Exercise: minimum direct gap and electron affinity for films that contain strontium

We look at 11 films that contain strontium. The table gives their minimum direct gap and electron affinity. The values were calculated in GPAW with PBEsol.

<table>
<tr><th>crystal</th><th>crystal structure</th><th>film</th><th>minimum direct gap (eV)</th><th>electron affinity (eV)</th></tr>
<tr><td>Sr2MgB2O6(100)</td><td>C2/m</td><td>3.9 Å</td><td>2.742</td><td>1.419</td></tr>
<tr><td>Sr2Ca3Cl10(001)</td><td>–</td><td>10 Å, Sr at the surface</td><td>4.748</td><td>1.485</td></tr>
<tr><td>SrPbF4(001)</td><td>–</td><td>8 Å, Sr at the surface</td><td>4.626</td><td>1.812</td></tr>
<tr><td>Sr2SO(11-20)</td><td>R-3m</td><td>3.9 Å</td><td>2.426</td><td>1.870</td></tr>
<tr><td>SrSnO2(010)</td><td>P2_1/m</td><td>8.9 Å</td><td>2.143</td><td>1.976</td></tr>
<tr><td>KSr2AsI2(11-20)</td><td>P-6m2</td><td>9.0 Å</td><td>0.786</td><td>2.447</td></tr>
<tr><td>Sr4H7Br(001)</td><td>–</td><td>14 Å, Br at the surface</td><td>3.378</td><td>2.769</td></tr>
<tr><td>SrMgO2(001)</td><td>Pnma</td><td>5.4 Å</td><td>3.037</td><td>2.827</td></tr>
<tr><td>BaSrBiCl(110)</td><td>P4/mmm</td><td>9.9 Å</td><td>0.325</td><td>2.847</td></tr>
<tr><td>SrCu2SiS4(100)</td><td>I-42m</td><td>9.2 Å</td><td>1.347</td><td>3.552</td></tr>
<tr><td>SrCd2As2(0001)</td><td>P-3m1</td><td>7.3 Å</td><td>0.265</td><td>3.988</td></tr>
</table>

Crystals with a larger minimum direct gap mostly have a smaller electron affinity. Not every pair follows the trend. Take Sr4H7Br(001) and Sr2SO(11-20), with a minimum direct gap of 3.378 eV and 2.426 eV. The electron affinity values are 2.769 eV and 1.870 eV. So the electron affinity of Sr4H7Br(001) is larger, against the trend.

Compare SrMgO2(001) and SrSnO2(010) as well. The minimum direct gap is 3.037 eV for SrMgO2(001) and 2.143 eV for SrSnO2(010). The larger minimum direct gap thus belongs to SrMgO2(001). Even so, the electron affinity of SrMgO2(001) (2.827 eV) is larger than that of SrSnO2(010) (1.976 eV). The electron affinity ranges from 1.419 eV for Sr2MgB2O6(100) to 3.988 eV for SrCd2As2(0001).